Listed below are 13 crystals of three elements together with their mean nearest-neighbour distance and minimum direct gap. These quantities were computed at the MS2 level, and GPAW 26.7.0 was used for all calculations.

```
crystal          structure  mean nearest-neighbour distance (Å)  minimum direct gap (eV)
ScRhTe        half-Heusler                                2.705                     0.56
LiLuO2            I4_1/amd                                2.191                     4.17
Al3SbAs2             I-4m2                                2.509                     1.69
GaHF2               P4/mmm                                1.812                     2.10
ScNiSb        half-Heusler                                2.617                     1.31
SiGeSn2              P-4m2                                2.615                     0.42
Li2SnTe3              Imm2                                2.726                     0.86
Li2GeTe3              Imm2                                2.614                     0.29
KCdF3     cubic perovskite                                2.382                     5.18
LaAgO2                R-3m                                2.130                     3.03
Cd2PbSe3             I-4m2                                2.704                     1.16
GaCuS2            P6_3/mmc                                2.221                     0.93
CdSO4                  I-4                                1.602                     4.49
```

Of all entries, Li2SnTe3 shows the largest mean nearest-neighbour distance (2.726 Å) and CdSO4 the smallest (1.602 Å). A larger minimum direct gap is generally accompanied by a smaller mean nearest-neighbour distance, although the trend is not strict.

Contrary to this tendency, KCdF3 has a larger minimum direct gap than GaHF2 (5.18 eV against 2.10 eV), while its mean nearest-neighbour distance is larger (2.382 Å against 1.812 Å). A further exception is found for Li2SnTe3 and Li2GeTe3. Although the minimum direct gap of Li2SnTe3 is larger (0.86 eV against 0.29 eV), its mean nearest-neighbour distance is larger (2.726 Å against 2.614 Å).